The following table holds results for 8 crystals that contain tin, namely their effective electron mass, band gap and effective hole mass. These were computed with LAK in VASP. The calculations start from structures that were relaxed earlier with PBE. No calculation is involved in the mean atomic mass, which is obtained from the formula.

```
crystal	structure	electron mass (mₑ)	mean atomic mass (u)	band gap (eV)	hole mass (mₑ)
CsKSn2I6	P4/mmm	0.12	117	0.67	0.1
GeSnO4	P2_1/c	0.22	43	1.75	1.5
Zn2SiSnN4	Pc	0.22	42	1.91	0.7
Sn4Bi3SbO14	R-3m	0.41	66	2.72	3.9
HfSi2SnO8	I-4m2	0.44	40	3.64	2.4
SiGe2SnO8	C2	0.51	35	3.49	3.7
SnSiO4	C222_1	0.52	35	3.52	3.9
SnSiO4	C2	0.58	35	3.06	2.1
```

As a general tendency, the mean atomic mass and the effective electron mass move in opposite directions: crystals whose mean atomic mass is higher usually have a smaller effective electron mass. This does not hold for Sn4Bi3SbO14 and Zn2SiSnN4. Although Sn4Bi3SbO14 has the higher mean atomic mass of the two (66 u against 42 u), its effective electron mass is larger, at 0.41 mₑ against 0.22 mₑ. Of the crystals in the table, SnSiO4 (C2) has the largest effective electron mass, at 0.58 mₑ, and CsKSn2I6 has the smallest, at 0.12 mₑ.